**Debye temperature, Young's modulus, band gap and formation energy in a set of crystals that contain aluminium**

This table gathers calculated Debye temperature, Young's modulus, band gap and formation energy for 14 crystals that contain aluminium. The calculations were done in VASP with PBEsol. It is well known that PBEsol usually underestimates band gaps compared with measurement.

| crystal | elastic Debye temperature (K) | Young's modulus (GPa) | band gap (eV) | formation energy (eV/atom) |
|---|---|---|---|---|
| Ca2AlSbO6 (Fm-3m) | 697 | 268 | 2.7 | −2.60 |
| AlCdAsSe (R3m) | 264 | 69 | 1.0 | −0.49 |
| Al2GaSbP2 (Imm2) | 381 | 100 | 0.7 | −0.33 |
| Al6Sb2AsP3 (P3m1) | 385 | 95 | 0.2 | −0.33 |
| ScAlPd2 (Heusler) | 318 | 116 | 0.0 | −0.95 |
| Nb2Al3Ni (P6_3/mmc) | 578 | 278 | 0.0 | −0.52 |
| LaAl3C3 (P6_3/mmc) | 706 | 281 | 0.0 | −0.18 |
| Ti3AlRu2 (P4/mmm) | 459 | 209 | 0.0 | −0.60 |
| Ta2Al3Pt (R-3m) | 433 | 303 | 0.0 | −0.60 |
| Al2GaInSbAsP2 (Cm) | 317 | 84 | 0.0 | −0.25 |
| Al3Pt (P-6m2) | 273 | 83 | 0.0 | −0.39 |
| Al2CuAu (P2/m) | 268 | 93 | 0.0 | −0.21 |
| AlAu3 (Cu3Au type) | 172 | 74 | 0.0 | −0.22 |
| AlGaO3 (cubic perovskite) | 597 | 192 | 0.0 | −1.66 |

- The Debye temperature and the Young's modulus mostly rise together here.
- Ca2AlSbO6 and Ta2Al3Pt go against this. Although Ca2AlSbO6 has the higher Debye temperature of the two, 697 K against 433 K, its Young's modulus is lower, 268 GPa against 303 GPa.
- LaAl3C3 has the highest Debye temperature here, 706 K, while AlAu3 has the lowest Debye temperature, 172 K.